Calculated band gap and density of crystals that contain lithium

The table below lists the band gap and density of 18 crystals that contain lithium, as calculated with r2SCAN in VASP.

| crystal | band gap (eV) | density (g/cm³) |
|---|---|---|
| LiIn2F6 (P321) | 0.000 | 4.662 |
| LiMg2Zn (Heusler) | 0.000 | 2.837 |
| LiNbO3 (C2/c) | 4.056 | 4.106 |
| LiGe (Immm) | 0.000 | 3.365 |
| Li2Ga (P-62m) | 0.000 | 2.943 |
| LiZr (P4/nmm) | 0.000 | 3.746 |
| Li3LaAsP (P3m1) | 0.855 | 3.955 |
| LiAlAg2 (P4/mmm) | 0.000 | 6.708 |
| LiHg (CsCl type) | 0.000 | 9.675 |
| Li2Se3C (P6_3/mcm) | 0.000 | 3.860 |
| Li3N (ReO3 type) | 1.154 | 1.001 |
| NaLiLa2Hf4O12 (P1) | 4.316 | 7.752 |
| Li2BiSbO6 (P4/m) | 0.498 | 6.121 |
| LiAg2Sn (P4/mmm) | 0.000 | 7.812 |
| Cs3RbLi2In2Br12 (R3m) | 2.751 | 4.251 |
| LiGaNiCl6 (P-31c) | 1.772 | 3.352 |
| LiAg2Sn (P4_2/mmc) | 0.000 | 7.748 |
| Li3AgF4 (Pm-3m) | 1.433 | 3.750 |

The density and the band gap show no discernible correlation here. The density is highest for LiHg, at 9.675 g/cm³, and lowest for Li3N, at 1.001 g/cm³. Although the density of NaLiLa2Hf4O12 (7.752 g/cm³) is close to that of LiAg2Sn (P4/mmm) (7.812 g/cm³), their band gap differs markedly: 4.316 eV against 0.000 eV.

Calculations such as these do not indicate whether all of the crystals can be made. Certain of them exist solely on paper.